# Crystals of space group P-3m1 that contain carbon: calculated mean nearest-neighbour distance and formation energy

For 10 crystals of space group P-3m1 that contain carbon, we calculated the mean nearest-neighbour distance and formation energy with PBE, using VASP 6.6.1, and the results are collected in the table below. The column for mean atomic mass is derived from each formula and does not depend on the calculations.

```
crystal      mean atomic mass (u)  mean nearest-neighbour distance (Å)  formation energy (eV/atom)
Hf3TaNb2C6                     81                                2.265                      -0.851
V3CN2                          32                                2.053                      -0.834
Ta5NbC6                        89                                2.236                      -0.642
Ti2Nb4C3                       56                                2.167                      -0.585
Ti3Al2W3C4                     66                                2.233                      -0.514
NbV2C3                         38                                2.123                      -0.496
NbV2B2C                        38                                2.156                      -0.464
Ta3Mo3Si2C4                    78                                2.246                      -0.308
TaMoC2                         75                                2.234                      -0.104
NbCr2C3                        39                                2.101                      -0.090
```

The values of the mean nearest-neighbour distance span from 2.053 Å, found for V3CN2, to 2.265 Å, found for Hf3TaNb2C6. As a rule, though not without exceptions, a larger mean nearest-neighbour distance goes along with a higher mean atomic mass in this set. Compare NbV2B2C with NbCr2C3. The mean nearest-neighbour distance is larger for NbV2B2C (2.156 Å against 2.101 Å), but the mean atomic mass of NbV2B2C is lower (38 u against 39 u). The mean nearest-neighbour distance of Ta5NbC6 (2.236 Å) is close to that of Ti3Al2W3C4 (2.233 Å), whereas their mean atomic mass is clearly different (89 u and 66 u).